**Crystals of space group P-3m1: computed effective electron mass and band gap**

The table lists effective electron mass and band gap for 7 crystals of space group P-3m1, calculated at the PBE level with CP2K. Values of mean atomic mass come from the chemical formula rather than from the calculations.

```
crystal      electron mass (mₑ)  band gap (eV)  mean atomic mass (u)
Al3Ga4InO12                0.29           2.16                 33.33
K3AgSe2O8                  0.51           1.89                 36.51
Sr3Ti2SnO9                 1.18           2.48                 41.42
HfSnO4                     0.45           2.07                 60.20
Ba3Zr2HfO9                 0.48           3.21                 61.13
ZrSn2Pb3O9                 0.31           2.42                 72.95
CsAg3O2                    1.17           1.36                 81.42
```

The effective electron mass and the mean atomic mass show no clear relation in this table. The effective electron mass ranges from 0.29 mₑ for Al3Ga4InO12 to 1.18 mₑ for Sr3Ti2SnO9. A close effective electron mass, 1.18 mₑ against 1.17 mₑ, does not give Sr3Ti2SnO9 and CsAg3O2 a close mean atomic mass, which is 41.42 u against 81.42 u.